For 8 crystals that contain iron, the mean nearest-neighbour distance, maximum atomic spin moment and formation energy were computed with SCAN in GPAW. The table shows them. The mean atomic mass in the table is not a calculated result. It follows from the formula.

```
crystal           mean nearest-neighbour distance (Å)  max. spin moment of an atom (μB)  formation energy (eV/atom)  mean atomic mass (u)
Fe6SiGeSn (P-6)                                  2.39                               2.5                       −0.06                 61.61
Fe6SiSn2 (P-62m)                                 2.40                               2.5                        0.05                 66.73
Fe6SiGe2 (P-62m)                                 2.36                               2.5                       −0.18                 56.49
FeCo (CsCl type)                                 2.46                               3.1                       −0.26                 57.39
FeNi (CsCl type)                                 2.46                               3.1                       −0.02                 57.27
FePt (CsCl type)                                 2.62                               3.2                       −0.29                125.46
FePd (CsCl type)                                 2.63                               3.3                       −0.10                 81.13
FeRh (CsCl type)                                 2.59                               3.4                       −0.29                 79.38
```

There is a tendency for the mean nearest-neighbour distance to be larger in crystals whose maximum atomic spin moment is larger. Compare FeRh with FePt: maximum atomic spin moment 3.4 μB against 3.2 μB, mean nearest-neighbour distance 2.59 Å against 2.62 Å. The maximum atomic spin moment of FeRh is larger, and still its mean nearest-neighbour distance is smaller.

Down one group, with the rest of the formula fixed, the mean nearest-neighbour distance has no consistent direction: FeNi 2.46 Å, FePd 2.63 Å, FePt 2.62 Å. The mean nearest-neighbour distance ranges from 2.36 Å for Fe6SiGe2 to 2.63 Å for FePd.